### Calculated maximum gap near the Fermi level and maximum atomic spin moment for point defects in crystals that contain zinc

The table lists the maximum gap near the Fermi level and maximum atomic spin moment of 8 point defects in crystals that contain zinc, calculated with HSE06+D3(BJ) in VASP. Before the present calculations, each structure was relaxed with r2SCAN.

```
crystal,crystal structure,defect,max. gap near the Fermi level (eV),max. spin moment of an atom (μB)
ZnS,wurtzite,"Al-doped, cell of 36 atoms",3.112,0.02
MgZnSiO4,Imma,"In-doped, cell of 56 atoms",4.173,0.07
MgZnO2,P4/mmm,"Zn vacancy, cell of 31 atoms",3.127,0.14
Mg6ZnCdO8,P2/m,"H interstitial, cell of 33 atoms",2.740,0.18
Mg3ZnSi4N8,P1,6.25% O,3.233,0.23
ZnCd2SeS2,Imm2,"Au-doped, cell of 30 atoms",1.118,0.24
MgZnSe2,P3m1,"Zn vacancy (site 3 of 3), cell of 35 atoms",2.124,0.35
Mg3Zn2CdO6,P3m1,"Mg vacancy (site 2 of 3), cell of 35 atoms",1.511,0.49
```

Of the crystals in the table, the Mg vacancy in Mg3Zn2CdO6 has the largest maximum atomic spin moment, at 0.49 μB, and Al-doped ZnS has the smallest maximum atomic spin moment, at 0.02 μB. Ranked by maximum gap near the Fermi level, the crystals largely fall in the reverse order in maximum atomic spin moment, but the match is not exact. Compare Mg3ZnSi4N8 with 6.25% O and Al-doped ZnS: the maximum gap near the Fermi level is 3.233 eV for Mg3ZnSi4N8 with 6.25% O and 3.112 eV for Al-doped ZnS, so Mg3ZnSi4N8 with 6.25% O has the larger maximum gap near the Fermi level. Its maximum atomic spin moment is nevertheless larger, at 0.23 μB against 0.02 μB. Averaged over the 3 crystals that contain cadmium, the maximum atomic spin moment is 0.30 μB. For the rest of the table the mean is 0.16 μB.